**Computed volume per atom and density of crystals with the hcp structure**

We consider 12 crystals with the hcp structure. Their volume per atom and density were computed in VASP at the revPBE+D3(BJ) level and are listed below.

```
crystal  volume per atom (Å³)  density (g/cm³)
Mg                       21.2             1.90
Al                       15.5             2.89
Si                       12.9             3.60
Zr                       22.1             6.86
In                       25.8             7.39
Co                       10.4             9.39
Pd                       14.5            12.20
Ru                       13.3            12.62
Hf                       21.6            13.70
Ta                       18.0            16.70
Re                       14.5            21.28
Os                       13.9            22.73
```

The table gives no sign of a clear link between the density and the volume per atom. Recall that density is mean atomic mass divided by volume per atom. When these are given in u and Å³, multiplication by 1.6605 yields g/cm³. Among these crystals, the volume per atom of In is largest, namely 25.8 Å³. That of Co is smallest, namely 10.4 Å³.